Calculated effective electron mass and maximum atomic spin moment of crystals of four elements

Listed here are 9 crystals of four elements with their effective electron mass and maximum atomic spin moment. I obtained every value from PBE calculations run in CP2K. Structural relaxation was done separately, with PBEsol, before these runs.

| crystal | structure | electron mass (mₑ) | max. spin moment of an atom (μB) |
|---|---|---|---|
| MnAg2GeS4 | I-42m | 0.15 | 4.610 |
| Ca2TiMnO6 | Fm-3m | 0.52 | 2.640 |
| KCrAs2O7 | C2 | 0.71 | 2.968 |
| BaSrMn2O6 | P-6m2 | 0.77 | 2.805 |
| Sr2MnSnO6 | I4/m | 0.84 | 2.772 |
| LiCrPBr | P3m1 | 1.04 | 3.345 |
| NaLiMn2O4 | Pmm2 | 1.61 | 3.727 |
| Mn3CrAgO8 | C2/m | 2.24 | 2.921 |
| GaFeSb2O6 | R3 | 5.10 | 4.117 |

At the top end of maximum atomic spin moment is MnAg2GeS4 with 4.610 μB. At the bottom end is Ca2TiMnO6 with 2.640 μB. The effective electron mass and the maximum atomic spin moment do not follow each other in any clear way here.